Calculated maximum zone-centre phonon frequency without LO shift, mean nearest-neighbour distance, product of resistivity and mean free path and electron–phonon coupling constant of crystals of space group I4_1/amd

The table lists the maximum zone-centre phonon frequency without LO shift, mean nearest-neighbour distance, product of resistivity and mean free path and electron–phonon coupling constant of 9 crystals of space group I4_1/amd, calculated with PBEsol in the unnamed plane-wave code.

\begin{tabular}{lrrrr}
\hline
crystal & max. phonon at Γ, no LO shift (cm⁻¹) & mean nearest-neighbour distance (Å) & resistivity × mean free path (×10⁻¹⁶ Ω m²) & electron–phonon coupling λ \\
\hline
TaB2 & 807.87 & 1.986 & 6.1 & 0.7 \\
MoB2 & 796.23 & 1.970 & 6.4 & 1.2 \\
Ti2N & 652.87 & 2.030 & 18.2 & 0.3 \\
Sc2N & 481.24 & 2.203 & 14.3 & 0.6 \\
SrSi2 & 435.53 & 2.599 & 25.0 & 0.4 \\
LaSi2 & 419.21 & 2.604 & 12.1 & 0.5 \\
LaGa2 & 239.72 & 2.748 & 15.6 & 1.1 \\
LaGe2 & 218.99 & 2.759 & 17.1 & 0.6 \\
Sn & 133.04 & 3.019 & 8.3 & 0.8 \\
\hline
\end{tabular}

On the whole, a larger product of resistivity and mean free path goes with a smaller electron–phonon coupling constant. LaGa2 and TaB2 go against this tendency: LaGa2 has the larger product of resistivity and mean free path of the two (15.6 ×10⁻¹⁶ Ω m² against 6.1 ×10⁻¹⁶ Ω m²), yet its electron–phonon coupling constant, 1.1, is larger than that of TaB2, 0.7. The product of resistivity and mean free path ranges from 6.1 ×10⁻¹⁶ Ω m² for TaB2 to 25.0 ×10⁻¹⁶ Ω m² for SrSi2.